For 7 crystals of space group R32 that contain oxygen, the table gives the band gaps. These values come from calculations with vdW-DF-cx, carried out in SIESTA. The geometry of each crystal comes from an earlier relaxation with PBE. Unlike the other columns, the mean atomic mass needs no calculation beyond the chemical formula.

```
crystal    band gap (eV)  mean atomic mass (u)
HfTi2PbO6           0.00                    58
BaHfTi2O6           0.00                    51
GaInO3              1.28                    47
SrHfTi2O6           0.00                    46
ScInO3              2.69                    42
AlInO3              2.24                    38
CaSc2ZrO6           3.14                    32
```

As a rule, though not a strict one, the crystals with a higher mean atomic mass are those with a smaller band gap. GaInO3 does not fit this tendency: its mean atomic mass is higher than that of SrHfTi2O6 (47 u against 46 u), yet its band gap is larger (1.28 eV against 0.00 eV). Grouping by whether they contain titanium, we find a mean band gap of 0.00 eV for the 3 that do and 2.34 eV for those that do not.